The density and volume per atom given here for 12 crystals that contain molybdenum were calculated, with PET-OMat-S as the method and UPET as the code. The mean atomic mass is listed for reference and follows from the formula, not from any calculation.

```
crystal   structure  density (g/cm³)  mean atomic mass (u)  volume per atom (Å³)
CrMoC2S2       P2/m            4.866                  39.3                13.428
CrMoC2     P6_3/mmc            7.609                  43.0                 9.383
TiNi9Mo2        R3m            8.997                  64.0                11.812
GaMo2C     P6_3/mmc            8.445                  68.4                13.452
CoMoGe2        P2_1            8.684                  75.0                14.348
Ti3Mo5        Im-3m            8.218                  77.9                15.744
Mo6Si2Ge      P-62m            8.670                  78.3                14.992
HfMoSiC         R3m            9.124                  78.6                14.312
WMo3N2         Imm2           11.290                  83.3                12.250
WMo4           I4/m           11.882                 113.5                15.865
W2Mo3          C2/m           13.654                 131.1                15.944
W2Mo          P-3m1           15.995                 154.5                16.044
```

In most cases, the crystal with the higher mean atomic mass also has the larger volume per atom. Against the tendency, the volume per atom of WMo3N2 is smaller than that of CoMoGe2 (12.250 Å³ against 14.348 Å³), even though WMo3N2 has the higher mean atomic mass (83.3 u against 75.0 u). Of all entries, W2Mo has the largest volume per atom (16.044 Å³), while CrMoC2 has the smallest (9.383 Å³).